## Maximum shift of a host atom and outward shift of the neighbours computed for gallium vacancies in crystals that contain phosphorus

The maximum shift of a host atom and outward shift of the neighbours of 13 gallium vacancies in crystals that contain phosphorus are given in the table. All of them were obtained from calculations with GFN1-xTB in tblite.

| crystal | crystal structure | defect | max. shift of a host atom (Å) | mean outward shift of neighbours (Å) |
|---|---|---|---|---|
| GaInP2 | R3m | Ga vacancy, cell of 27 atoms | 2.29 | -0.73 |
| GaB3P4 | P-43m | Ga vacancy, cell of 31 atoms | 0.51 | -0.51 |
| Ga2InAsP2 | Imm2 | Ga vacancy, cell of 29 atoms | 0.32 | -0.12 |
| Al3Ga3As4P2 | P3m1 | Ga vacancy (site 2 of 3), cell of 35 atoms | 0.25 | -0.20 |
| Al2Ga2As3P | P-4m2 | Ga vacancy, +0.5% biaxial strain in the (001) plane, cell of 31 atoms | 0.19 | -0.18 |
| AlGa4As4P | Cm | Ga vacancy (site 4 of 4), cell of 29 atoms | 0.17 | -0.10 |
| AlGa2InAsP3 | Pm | Ga vacancy (next to 4 P), cell of 31 atoms | 0.16 | -0.05 |
| Al2Ga4As3P3 | Cm | Ga vacancy (site 1 of 4), cell of 35 atoms | 0.16 | -0.13 |
| Ga4As3P | R3m | Ga vacancy (site 2 of 4), −0.5% biaxial strain in the (0001) plane, cell of 31 atoms | 0.15 | -0.15 |
| Ga2AsP | C2 | Ga vacancy (next to 2 As and 2 P), cell of 35 atoms | 0.14 | -0.08 |
| AlGa2As2P | Pm | Ga vacancy (site 2 of 4), cell of 23 atoms | 0.12 | -0.09 |
| Ga3InAsP3 | Cm | Ga vacancy (site 3 of 3), cell of 31 atoms | 0.11 | -0.05 |
| Al2Ga3P5 | R3m | Ga vacancy (site 1 of 3), cell of 29 atoms | 0.07 | -0.01 |

On the whole, the maximum shift of a host atom goes down as the outward shift of the neighbours goes up: where the outward shift of the neighbours is larger, the maximum shift of a host atom is mostly smaller. Compare the Ga vacancy in AlGa4As4P with the Ga vacancy in Ga4As3P: the outward shift of the neighbours is -0.10 Å for the Ga vacancy in AlGa4As4P and -0.15 Å for the Ga vacancy in Ga4As3P, so the Ga vacancy in AlGa4As4P has the larger outward shift of the neighbours. Even so, its maximum shift of a host atom of 0.17 Å is larger than the 0.15 Å of the Ga vacancy in Ga4As3P.